### Maximum atomic spin moment and density of crystals that contain manganese

The table below lists the maximum atomic spin moment and density of 17 crystals that contain manganese. I calculate all values with PBE in VASP.

```
crystal        structure  max. spin moment of an atom (μB)  density (g/cm³)
Mg2Mn4SeS5          P3m1                             4.385            3.032
CaMnI2F2            R-3m                             4.439            3.135
MgMn5Se3S3          P3m1                             4.401            3.595
CaMnO2              C2/m                             4.419            4.227
MnFe4CoO8          F-43m                             4.071            5.614
MnZnCd2O4             Cm                             4.241            5.728
Y2MnFeO6           Fm-3m                             3.413            5.762
MnCoO2              R-3m                             4.235            5.982
MnAlFeSb            P2_1                             2.383            7.291
Mg3MnNi8Sn4        Pm-3m                             3.511            7.656
Mn2Co2N             Cmmm                             2.550            7.726
ZrMn2        cubic Laves                             0.924            7.732
Mn3Fe2Ni5         P4/mmm                             3.553            7.822
MnMoN               P2/c                             2.249            8.276
NbMn2           P6_3/mmc                             0.592            8.537
MnFeNi6           P4/mmm                             3.339            8.542
MnFe2Co3          P4/mmm                             2.389            8.700
```

The density ranges from 3.032 g/cm³ for Mg2Mn4SeS5 up to 8.700 g/cm³ for MnFe2Co3. The maximum atomic spin moment and the density mostly run against each other. A larger maximum atomic spin moment usually comes with a lower density. Compare Mn3Fe2Ni5 with MnAlFeSb. The maximum atomic spin moment is 3.553 μB for Mn3Fe2Ni5 and 2.383 μB for MnAlFeSb. The density is 7.822 g/cm³ and 7.291 g/cm³. So Mn3Fe2Ni5 has the larger maximum atomic spin moment and yet the higher density.

Volumes from PBE usually come out slightly larger than measured ones, which makes the densities slightly too low.